What follows are 11 sheets that contain bromine with their maximum atomic spin moment, layer spacing and electron affinity. Every value comes from our own rev-vdW-DF2 calculations in VASP.

| crystal | form | max. spin moment of an atom (μB) | layer spacing (Å) | electron affinity (eV) |
|---|---|---|---|---|
| FeBr3 | 2 layers | 3.7 | 6.1240 | 6.523 |
| CrFeBr6 | 2 layers | 3.7 | 6.1078 | 6.378 |
| CoBr2 | parallel, Br over Co | 2.4 | 6.1136 | 5.980 |
| Ni2BrCl3 | 2 layers | 1.4 | 5.8928 | 5.705 |
| CdNi2Br6 | 2 layers | 1.4 | 6.1974 | 5.542 |
| CrSBr | 2 layers | 2.9 | 8.0547 | 5.542 |
| NiSnBr6 | 2 layers | 1.3 | 6.1852 | 5.471 |
| Cu2ReBr6 | 2 layers | 2.2 | 6.1049 | 5.441 |
| CrBrO | 2 layers | 2.8 | 8.2652 | 4.942 |
| CrBr3 | 2 layers | 2.9 | 6.1009 | 4.914 |
| MnZnBr4 | 2 layers | 4.4 | 6.2353 | 4.770 |

In this table, the electron affinity and the layer spacing show no clear relation to each other.